Below are 7 films that contain titanium. For each, density of states near the Fermi level and work function were calculated with PBEsol, using VASP. These calculations start from structures relaxed with another method, PBE.

```
crystal	crystal structure	film	DOS within 0.2 eV of the Fermi level (states/eV per atom)	work function (eV)
TiMo2(010)	Fmmm	11.4 Å	1.09	4.58
TiCu(101)	P4/nmm	13.8 Å	0.83	4.37
TiVSi4(010)	P2_1/m	5.3 Å	0.59	4.63
ZrTi2TaSi4(010)	–	14 Å, Ta at the surface	0.57	3.59
TiWN2(10-10)	P-3m1	9.9 Å	0.37	3.91
TiSi(110)	rock salt	7.2 Å	0.95	4.51
TiRe(010)	Cmmm	18.2 Å	1.15	4.85
```

Sorted by work function, the crystals show a mostly rising density of states near the Fermi level. A crystal with a larger work function usually has a higher density of states near the Fermi level. TiVSi4(010) and TiSi(110) break the trend. The work function is larger for TiVSi4(010) (4.63 eV) than for TiSi(110) (4.51 eV). The density of states near the Fermi level is lower for TiVSi4(010) (0.59 states/eV per atom) than for TiSi(110) (0.95 states/eV per atom). TiRe(010) has the largest work function in the table, 4.85 eV. The smallest work function belongs to ZrTi2TaSi4(010), with 3.59 eV.